Calculated values (PBE, Quantum ESPRESSO 7.5) of the densities of states near the Fermi level are listed for 12 crystals that contain sulfur. All structures were first relaxed with PBEsol. Unlike the other columns, the mean atomic mass is not a result of the calculations but of the formula.

```
crystal            DOS within 0.2 eV of the Fermi level (states/eV per atom)  mean atomic mass (u)
Mg3CuS4 (P-6m2)                                                         0.66                 33.09
Y2Ti2S3O3 (P-4m2)                                                       0.51                 41.77
Y2Cr2S3O3 (P-4m2)                                                       0.35                 42.60
NbVS4 (Cmmm)                                                            0.65                 45.35
Ti4CdP4S (I4/mmm)                                                       0.75                 45.98
Ti2FeSeS3 (Cm)                                                          0.56                 46.68
Ni6SiS2 (I4mm)                                                          0.57                 49.37
NiAsS (Immm)                                                            0.34                 55.23
Zr2CS (P6_3/mmc)                                                        0.20                 56.63
Re3P2S3 (P-62m)                                                         0.70                 89.59
Cd4As2S (P3m1)                                                          0.08                 90.22
Re3Sb2S3 (P-62m)                                                        0.59                112.29
```

Sorting by mean atomic mass gives no clear order in the density of states near the Fermi level. The mean atomic mass of Re3P2S3, 89.59 u, is close to that of Cd4As2S, 90.22 u. Their densities of states near the Fermi level, 0.70 states/eV per atom and 0.08 states/eV per atom, are not.